We take 15 silicon vacancies and compare their density of states near the Fermi level and defect formation energy, calculated with PBEsol using VASP.

| crystal | crystal structure | defect | DOS within 0.4 eV of the Fermi level (states/eV per atom) | defect formation energy (eV) |
|---|---|---|---|---|
| SiC | Imm2 | Si vacancy (site 2 of 3), cell of 29 atoms | 0.13 | 0.3 |
| Si3GeSnC3 | P3m1 | Si vacancy (site 3 of 3), cell of 31 atoms | 0.17 | 4.1 |
| Si4GeSn2C5 | Cm | Si vacancy (site 4 of 4), cell of 23 atoms | 0.20 | 5.5 |
| CoNi3Si8 | Cmmm | Si vacancy (next to 2 Co, 2 Ni and 6 Si), cell of 23 atoms | 0.27 | 1.9 |
| Ti3TaSi8 | Cm | Si vacancy (site 1 of 6), cell of 23 atoms | 0.29 | 0.6 |
| Pt2Si3 | P6_3/mmc | Si vacancy (6-fold site), cell of 29 atoms | 0.31 | 1.2 |
| TiPt7Si8 | Pm | Si vacancy (site 2 of 8), cell of 31 atoms | 0.36 | 1.5 |
| Pt2Si | P-62m | Si vacancy (9-fold site), cell of 26 atoms | 0.37 | 0.9 |
| NbWMoSi6 | Fmm2 | Si vacancy (next to 3 Mo, 1 Nb, 5 Si and 1 W), cell of 26 atoms | 0.38 | 3.3 |
| FePtSi4 | R-3m | Si vacancy (3-fold site), cell of 23 atoms | 0.47 | 2.4 |
| Ni2Si | Pnma | Si vacancy, cell of 23 atoms | 0.48 | 0.7 |
| Zr3W2Si3 | P6_3/mcm | Si vacancy, cell of 31 atoms | 0.54 | 3.2 |
| Ti3NbSi4 | Pmmm | Si vacancy (site 1 of 2), +1% biaxial strain in the (001) plane, cell of 31 atoms | 0.68 | 2.2 |
| Ti2SiGe | Pmmm | Si vacancy, cell of 31 atoms | 0.71 | 2.1 |
| NiRuSi | Pm | Si vacancy (site 2 of 4), cell of 23 atoms | 0.82 | 3.0 |

There is no clear pattern between defect formation energy and density of states near the Fermi level across these crystals. For the 3 crystals that contain germanium, the mean defect formation energy comes to 3.9 eV. The others average 1.8 eV. The defects are neutral, and their energies refer to atoms exchanged with the pure elements.